# Minimum direct gap, volume per atom and minimum optical phonon frequency calculated for crystals that contain oxygen

The table below lists the minimum direct gap, volume per atom and minimum optical phonon frequency of 8 crystals that contain oxygen. All values were calculated with r2SCAN in the unnamed code.

```
crystal            minimum direct gap (eV)  volume per atom (Å³)  min. optical phonon at Γ (cm⁻¹)
BaZnSO (Cmcm)                         2.97                 19.53                               69
VTlO3 (Pbcm)                          3.15                 16.66                               25
Na3Y2ScO6 (C2/m)                      5.03                 13.07                              120
LiNbO3 (P4mm)                         3.13                 12.56                              182
CdO2 (Pa-3)                           1.95                 12.50                               81
LiTaO3 (R3c)                          4.38                 10.51                              144
SiGeSn2O8 (Cmm2)                      2.34                 10.22                              147
Mg3ZnGe2O8 (R-3m)                     3.18                 10.10                              146
```

The minimum direct gap does not follow the minimum optical phonon frequency in any clear way for the crystals listed here. For Na3Y2ScO6, the minimum direct gap is largest in the table, at 5.03 eV. For CdO2, it is smallest, at 1.95 eV.